Below are formation energy and band gap of 6 crystals of space group P2_1/c. All values were calculated in GPAW with PBE.

| crystal | formation energy (eV/atom) | band gap (eV) |
|---|---|---|
| CoAgBi4 | 0.14 | 0.000 |
| HgSb4 | 0.06 | 0.239 |
| Ba2Sb2O5 | -2.02 | 1.838 |
| Ca2VSbO6 | -2.33 | 0.000 |
| TaNbO4 | -2.56 | 0.000 |
| NbAlO4 | -2.56 | 1.677 |

No clear link between band gap and formation energy appears in these data.